### Lattice parameter b and shear modulus for a set of crystals of space group Pm that contain selenium

For 11 crystals of space group Pm that contain selenium we tabulate the lattice parameter b and shear modulus. These are computed results, obtained with PET-OMAD-S using UPET 0.3.1.

```
crystal         b (Å)  shear modulus (GPa)
Mg2ZnHgTe3Se   4.3995                 13.5
Cd4Te2SeS      4.3909                 14.1
ZnCd3Se4       4.2019                 16.7
MgZnCd8Se10    4.2568                 15.1
Zn4Cd4TeSe3S4  4.0710                 21.1
Sn2Pb2TeSeS2   4.2159                 16.0
Mg2Cd2HgSe4S   4.2383                 13.8
Be3CdTe2Se2    3.9448                 29.2
Zn3CdTe2Se2    4.2170                 21.4
Zn4TeSeS2      3.9706                 27.4
Ta3NbSe6       3.3576                 45.3
```

The highest shear modulus in the table belongs to Ta3NbSe6, at 45.3 GPa, and the lowest to Mg2ZnHgTe3Se, at 13.5 GPa. As a general trend, a crystal with a larger lattice parameter b tends to have a lower shear modulus. Compare Zn3CdTe2Se2 with ZnCd3Se4. The lattice parameter b is 4.2170 Å for Zn3CdTe2Se2 and 4.2019 Å for ZnCd3Se4, so Zn3CdTe2Se2 has the larger lattice parameter b, but its shear modulus is higher: 21.4 GPa against 16.7 GPa. If we separate out the 3 crystals that contain magnesium, their mean shear modulus comes to 14.1 GPa, compared with 23.9 GPa for the rest.